Calculated values of the density and mean nearest-neighbour distance are reported for 6 crystals of space group R3m that contain selenium. MACE 0.3.16 was used throughout, with MACE-MPA-0 as the method. The values of the mean atomic mass follow from the formula of each crystal and are not computed quantities.

```
crystal      density (g/cm³)  mean nearest-neighbour distance (Å)  mean atomic mass (u)
Sr4GeTe4Se              4.87                                 3.22                 101.2
MgHgSe2                 5.47                                 2.63                  95.7
MgCdSe2                 4.27                                 2.62                  73.7
MgZnSe2                 4.04                                 2.52                  61.9
Mg3Cd2Se2S3             3.52                                 2.53                  55.2
Na3SbSeS3               3.03                                 2.62                  45.7
```

Among the crystals considered, MgHgSe2 has the highest density, at 5.47 g/cm³, while the lowest density, 3.03 g/cm³, is obtained for Na3SbSeS3. On the whole, crystals with a higher mean atomic mass are found to have a higher density.

A deviation is observed for Sr4GeTe4Se compared with MgHgSe2. Its mean atomic mass is higher (101.2 u against 95.7 u), but its density (4.87 g/cm³) is lower than that of MgHgSe2 (5.47 g/cm³). The smaller density of Sr4GeTe4Se relative to MgHgSe2 is caused by the volume per atom alone: 34.50 Å³ for Sr4GeTe4Se against 29.05 Å³ for MgHgSe2. This more than offsets the heavier atoms of Sr4GeTe4Se, given that the density is obtained by dividing the mean atomic mass by the volume per atom. Down the group, the density increases monotonically: MgZnSe2 4.04 g/cm³, MgCdSe2 4.27 g/cm³, MgHgSe2 5.47 g/cm³.